How crystals of space group P31m that contain phosphorus compare in lattice parameter c and mean nearest-neighbour distance

For 7 crystals of space group P31m that contain phosphorus, we calculated the lattice parameter c and mean nearest-neighbour distance. The calculations used r2SCAN+D3(BJ) and were carried out in the unnamed plane-wave code. No calculation was needed for the mean atomic mass. The chemical formula fixes it.

| crystal | c (Å) | mean atomic mass (u) | mean nearest-neighbour distance (Å) |
|---|---|---|---|
| B6SbP5 | 5.40 | 28.5 | 1.98 |
| B6Sb5P | 5.94 | 58.7 | 2.12 |
| AlGa2In3P6 | 6.59 | 58.1 | 2.40 |
| Zn6P3BrCl2 | 6.66 | 53.0 | 2.33 |
| Al3In3SbAs3P2 | 6.83 | 69.5 | 2.49 |
| In6SbAs2P3 | 7.03 | 87.8 | 2.59 |
| In6Sb2As3P | 7.18 | 99.0 | 2.63 |

Look down the table, and a pattern appears. A larger lattice parameter c generally goes with a larger mean nearest-neighbour distance. Zn6P3BrCl2 and AlGa2In3P6 go against this tendency. Zn6P3BrCl2 has the larger lattice parameter c, 6.66 Å against 6.59 Å. Yet its mean nearest-neighbour distance is smaller, 2.33 Å against 2.40 Å. On average, the lattice parameter c is 6.91 Å for the 4 crystals that contain indium. For the rest, it is 6.00 Å. The lattice parameter c is largest for In6Sb2As3P (7.18 Å) and smallest for B6SbP5 (5.40 Å).